The following table presents the minimum optical phonon frequency and lattice parameter a of 10 crystals of space group R3m, as calculated with revPBE+D3(BJ) using SIESTA 5.4.2.

```
crystal,min. optical phonon at Γ (cm⁻¹),a (Å)
ZnSiN2,158.1,3.045
MgGeN2,143.8,3.221
MgSnN2,117.2,3.429
GaInAs2,44.4,4.184
GaInP2,58.4,4.007
SrMgTeSe,95.5,4.264
GaInSb2,33.7,4.487
Ga2TeSe,49.1,3.968
GaInN2,96.1,3.380
CaMgTeSe,106.0,4.142
```

The table shows a tendency for the lattice parameter a to decrease as the minimum optical phonon frequency increases, such that crystals with a higher minimum optical phonon frequency mostly have a smaller lattice parameter a. SrMgTeSe and Ga2TeSe do not follow the tendency. The minimum optical phonon frequency is 95.5 cm⁻¹ for SrMgTeSe and 49.1 cm⁻¹ for Ga2TeSe, so higher for SrMgTeSe, while the lattice parameter a of SrMgTeSe (4.264 Å) is larger than that of Ga2TeSe (3.968 Å).

The 5 crystals that contain gallium have a mean minimum optical phonon frequency of 56.3 cm⁻¹, while the remaining crystals have a mean of 124.1 cm⁻¹. With minimum optical phonon frequencies of 95.5 cm⁻¹ and 96.1 cm⁻¹, SrMgTeSe and GaInN2 are nearly alike in this respect. Their lattice parameters a, however, are 4.264 Å and 3.380 Å respectively. The values of the minimum optical phonon frequency span the interval between 33.7 cm⁻¹, found for GaInSb2, and 158.1 cm⁻¹, found for ZnSiN2.